The table collects PBE results from VASP 6.6.1 for the mean nearest-neighbour distance and formation energy of 8 crystals that contain silicon.

```
crystal,structure,mean nearest-neighbour distance (Å),formation energy (eV/atom)
Si2Pb3C3,P3m1,2.145,0.866
Si3Ge4Sn2C,P3m1,2.357,0.375
SiGeSnN4,Cm,1.945,-0.118
TiSi5C6,R3,1.903,-0.189
Ru6Si2B,P-62m,2.350,-0.256
Sc2Ta2AlGa3Si4,C2,2.685,-0.268
ZrTi2NiSi4,Pm,2.469,-0.583
Zr2TiSiO8,C2/m,1.902,-3.006
```

The mean nearest-neighbour distance ranges from 1.902 Å for Zr2TiSiO8 to 2.685 Å for Sc2Ta2AlGa3Si4. The formation energy and the mean nearest-neighbour distance show no clear relation in this table.